### Computed density, formation energy and mean nearest-neighbour distance across crystals that contain titanium

We report the density, formation energy and mean nearest-neighbour distance of 11 crystals that contain titanium. The values were obtained from PET-MAD-S 1.6 calculations in UPET. The column for mean atomic mass is derived from the formula, not from the calculations.

\begin{tabular}{lrrrrr}
\hline
crystal & structure & density (g/cm³) & formation energy (eV/atom) & mean atomic mass (u) & mean nearest-neighbour distance (Å) \\
\hline
Ti2C & Fd-3m & 4.49 & -0.7952 & 35.9 & 2.10 \\
HfTiVN3 & P3m1 & 8.84 & -1.7028 & 53.2 & 2.13 \\
Zr2TiVSi4 & Pmmm & 5.15 & -0.4071 & 49.2 & 2.61 \\
TiNb2N3 & I4/mmm & 7.35 & -1.4372 & 45.9 & 2.12 \\
HfTiGe2 & Amm2 & 9.01 & -0.4470 & 92.9 & 2.64 \\
TiTa5C6 & Cmmm & 12.94 & -0.8113 & 85.4 & 2.20 \\
Ti2NbRu4W & Pmmm & 10.79 & -0.4334 & 97.1 & 2.66 \\
ZrTiSi3Ge & C222 & 5.19 & -0.4704 & 49.3 & 2.62 \\
HfTi5CN5 & Cm & 6.88 & -1.8456 & 41.7 & 2.11 \\
TiTa3C4 & Pmmm & 12.19 & -0.8471 & 79.8 & 2.20 \\
ZrHfTi6N8 & P2/m & 6.85 & -1.9545 & 41.8 & 2.15 \\
\hline
\end{tabular}

Crystals with a larger mean nearest-neighbour distance tend to have a higher formation energy as well. A departure from this pattern appears for ZrHfTi6N8 and Ti2C. The mean nearest-neighbour distance is larger for ZrHfTi6N8 (2.15 Å) than for Ti2C (2.10 Å), yet the formation energy is lower for ZrHfTi6N8 (-1.9545 eV/atom) than for Ti2C (-0.7952 eV/atom). Another counterexample is HfTiGe2. Although its mean nearest-neighbour distance (2.64 Å) is larger than that of Zr2TiVSi4 (2.61 Å), its formation energy (-0.4470 eV/atom) is lower than that of Zr2TiVSi4 (-0.4071 eV/atom). Averaged over the 4 crystals that contain nitrogen, the formation energy is -1.7350 eV/atom, against -0.6016 eV/atom for the rest. The formation energy is highest for Zr2TiVSi4 and lowest for ZrHfTi6N8.